**Maximum atomic spin moment and density of states near the Fermi level of films that contain iron**

The following table gives calculated maximum atomic spin moment and density of states near the Fermi level for 10 films that contain iron. The calculations used r2SCAN and were carried out with the unnamed plane-wave code. Before the present calculations, each structure was relaxed with PBEsol.

\begin{tabular}{lrrrr}
\hline
crystal & crystal structure & film & max. spin moment of an atom (μB) & DOS within 0.2 eV of the Fermi level (states/eV per atom) \\
\hline
FeCoB2(100) & I-4m2 & 5.8 Å & 2.176 & 0.54 \\
FeGe(001) & P2\_13 & 9.2 Å & 2.430 & 0.67 \\
V2Mn5Fe3B10(100) & – & 7 Å, V at the surface & 2.906 & 0.39 \\
FeNi3B4(010) & Amm2 & 5.7 Å & 1.990 & 0.41 \\
FeNi3Si4(001) & – & 9 Å, Fe at the surface & 1.583 & 0.38 \\
FeCoB(110) & Fmmm & 7.1 Å & 2.838 & 0.59 \\
FeCo2Pt(110) & Pmmm & 4.2 Å & 3.107 & 0.79 \\
FeNiB2(010) & – & 7 Å, Fe at the surface & 2.284 & 0.39 \\
Fe3CoNiPd(010) & Cm & 5.4 Å & 3.197 & 0.79 \\
Fe2CoNiB2(110) & Fmm2 & 7.1 Å & 2.839 & 0.55 \\
\hline
\end{tabular}

Within the table, the maximum atomic spin moment is largest for Fe3CoNiPd(010), at 3.197 μB, and smallest for FeNi3Si4(001), at 1.583 μB. Crystals with a higher density of states near the Fermi level tend to have a larger maximum atomic spin moment as well, although the relation is not strict. One case that departs from this is FeGe(001), whose density of states near the Fermi level of 0.67 states/eV per atom exceeds the 0.39 states/eV per atom of V2Mn5Fe3B10(100), while its maximum atomic spin moment of 2.430 μB is smaller than the 2.906 μB of V2Mn5Fe3B10(100). FeCoB2(100) and Fe2CoNiB2(110) differ little in the density of states near the Fermi level, at 0.54 states/eV per atom and 0.55 states/eV per atom, but their maximum atomic spin moment, 2.176 μB and 2.839 μB, is distinctly different. The mean maximum atomic spin moment is 2.831 μB for the 5 crystals that contain cobalt and 2.239 μB for the rest of the table.